**On the density and volume per atom of crystals with the half-Heusler structure that contain antimony**

For 10 crystals with the half-Heusler structure that contain antimony, the density and volume per atom were computed with UPET using PET-MAD-S 1.6. The values are collected in the table below. Strictly speaking, the mean atomic mass is not an outcome of the calculations but a consequence of the composition given by the formula.

\begin{tabular}{lrrr}
\hline
crystal & density (g/cm³) & mean atomic mass (u) & volume per atom (Å³) \\
\hline
YPtSb & 9.5 & 135.25 & 23.733 \\
MgAgSb & 6.1 & 84.64 & 22.992 \\
MgAuSb & 8.4 & 114.35 & 22.705 \\
LiAuSb & 8.4 & 108.56 & 21.561 \\
LiZnSb & 5.1 & 64.69 & 21.150 \\
YNiSb & 7.1 & 89.79 & 21.106 \\
MgCuSb & 5.9 & 69.87 & 19.672 \\
ZnNiSb & 8.0 & 81.94 & 16.981 \\
TiCoSb & 7.6 & 76.19 & 16.649 \\
VFeSb & 8.0 & 76.18 & 15.845 \\
\hline
\end{tabular}

Within this set, YPtSb shows the largest volume per atom and VFeSb the smallest. Where the volume per atom is larger, the mean atomic mass is usually higher too. A comparison of LiZnSb with ZnNiSb runs the other way. With 21.150 Å³ against 16.981 Å³, the volume per atom of LiZnSb is larger, while its mean atomic mass, 64.69 u against 81.94 u, is lower. Another departure concerns MgAgSb, whose volume per atom of 22.992 Å³ is larger than the 21.561 Å³ of LiAuSb. Even so, the mean atomic mass of MgAgSb (84.64 u) is lower than that of LiAuSb (108.56 u). In the series MgCuSb 19.672 Å³, MgAgSb 22.992 Å³, MgAuSb 22.705 Å³, one element is replaced at each step by the next member down its group, but the volume per atom does not change in one direction throughout. Between MgAgSb and MgAuSb, the volume per atom hardly differs (22.992 Å³ compared with 22.705 Å³), while the mean atomic mass differs markedly (84.64 u compared with 114.35 u).